Calculated Young's modulus and Poisson's ratio are given for 10 crystals that contain lanthanum. The calculations used SevenNet-l3i5+D3(BJ) and were run in SevenNet.

| crystal | Young's modulus (GPa) | Poisson's ratio |
|---|---|---|
| Na2La2Si3O10 (I4/mmm) | 164.12 | 0.196 |
| LaY3I4O4 (I4mm) | 48.02 | 0.246 |
| LaYI2O2 (Imma) | 45.89 | 0.250 |
| La3YI4O4 (I4mm) | 45.47 | 0.254 |
| LaAl2BiO6 (P4/mmm) | 290.84 | 0.272 |
| NaLaSn2O6 (P4/mmm) | 198.97 | 0.289 |
| LaTaSn2O6 (C2/m) | 110.25 | 0.299 |
| LaYTa2O8 (P2) | 165.05 | 0.303 |
| LaScTa2O8 (P2) | 136.04 | 0.332 |
| LaAlCu2O4 (C2/m) | 109.04 | 0.346 |

The highest Poisson's ratio in the table belongs to LaAlCu2O4 (0.346), the lowest to Na2La2Si3O10 (0.196). No clear dependence of the Young's modulus on the Poisson's ratio can be read from the table. The 3 crystals that contain tantalum have a mean Poisson's ratio of 0.311. For the others the mean is 0.265.